This entry collects bulk modulus, volume per atom and Poisson's ratio of 18 crystals of space group Pm. We calculated everything with MACE-MPA-0, using MACE.

| crystal | bulk modulus (GPa) | volume per atom (Å³) | Poisson's ratio |
|---|---|---|---|
| TiNbTe2Se2 | 19.4 | 27.242 | 0.194 |
| Na10In2Se7S | 21.3 | 26.787 | 0.308 |
| In3SbAsP | 49.9 | 30.636 | 0.327 |
| BaZrAl4Si3Ge | 70.0 | 21.176 | 0.294 |
| Al2GaIn2As2P3 | 73.7 | 24.090 | 0.307 |
| ZrHfTiVO8 | 88.2 | 19.203 | 0.401 |
| AlCu3Ag3Sn | 89.8 | 16.019 | 0.388 |
| ZnGa2In2CdO8 | 141.7 | 12.745 | 0.351 |
| NaLiSc2Hf4O12 | 150.6 | 11.915 | 0.252 |
| Hf2TiTaO8 | 151.6 | 11.034 | 0.338 |
| Al2Co3Ni2Cu3 | 156.0 | 11.904 | 0.314 |
| NiPd3Pt4Si8 | 168.7 | 14.688 | 0.324 |
| Ni3IrSi4 | 169.1 | 12.768 | 0.308 |
| Fe3NiCuPt | 169.1 | 12.643 | 0.334 |
| Ni2PtIrSi4 | 176.9 | 13.563 | 0.311 |
| Zr4W3MoSi8 | 179.6 | 15.948 | 0.309 |
| HfSi2SnO8 | 222.8 | 10.223 | 0.268 |
| Nb3Pt4WSi4 | 267.7 | 15.022 | 0.360 |

In this table, bulk modulus and Poisson's ratio don't show any clear relation. The Poisson's ratio of ZrHfTiVO8 is highest in the table at 0.401, while that of TiNbTe2Se2 is lowest at 0.194.